For 9 crystals that contain oxygen, the volume per atom and Young's modulus were calculated with PBEsol using Quantum ESPRESSO. The results are given in the table below.

| crystal | structure | volume per atom (Å³) | Young's modulus (GPa) |
|---|---|---|---|
| Ba2SeO | P4/mmm | 29.25 | 70.6 |
| SnO2 | I-42d | 21.87 | 14.3 |
| SrZnO2 | R-3m | 18.42 | 39.2 |
| KBa2BrO6 | Fm-3m | 14.88 | 104.3 |
| ScVO4 | Cmcm | 12.90 | 120.3 |
| Zr2CO | R-3m | 12.33 | 310.1 |
| NaScO2 | R-3m | 11.60 | 185.6 |
| HfO2 | P2_1/c | 11.42 | 262.2 |
| ScAl3O6 | R3 | 9.24 | 304.0 |

With 29.25 Å³, Ba2SeO showed the largest volume per atom of all entries. At the other end, the volume per atom of ScAl3O6 was 9.24 Å³. On the whole, the Young's modulus and the volume per atom moved in opposite directions: crystals whose Young's modulus was higher mostly had a smaller volume per atom.

The trend was broken by Zr2CO and HfO2: although the Young's modulus was higher for Zr2CO (310.1 GPa) than for HfO2 (262.2 GPa), the volume per atom of Zr2CO was larger, at 12.33 Å³ against 11.42 Å³. The 3 crystals that contain scandium had a mean volume per atom of 11.25 Å³, compared with 18.03 Å³ for the remainder.